We ran SevenNet-0 calculations in SevenNet on 6 crystals of space group Pna2_1 that contain nitrogen and collected their lattice parameter c and lattice parameter b in the table below.

| crystal | c (Å) | b (Å) |
|---|---|---|
| ZnSiN2 | 5.0600 | 6.3387 |
| MgSiN2 | 5.0335 | 6.4855 |
| ZnGeN2 | 5.2359 | 6.5039 |
| MgGeN2 | 5.2251 | 6.6372 |
| CdSiN2 | 5.2922 | 6.7833 |
| ZnSnN2 | 5.5520 | 6.8332 |

The lattice parameter b ranges from 6.3387 Å for ZnSiN2 up to 6.8332 Å for ZnSnN2. The lattice parameter b and the lattice parameter c mostly rise together here, with a few crystals out of step. Take MgSiN2 (lattice parameter b 6.4855 Å, lattice parameter c 5.0335 Å) and ZnSiN2 (lattice parameter b 6.3387 Å, lattice parameter c 5.0600 Å). The first has the larger lattice parameter b, but its lattice parameter c is smaller, which goes against the trend. For ZnSiN2 6.3387 Å, ZnGeN2 6.5039 Å, ZnSnN2 6.8332 Å, where one element steps down its group, the lattice parameter b climbs steadily from one member to the next.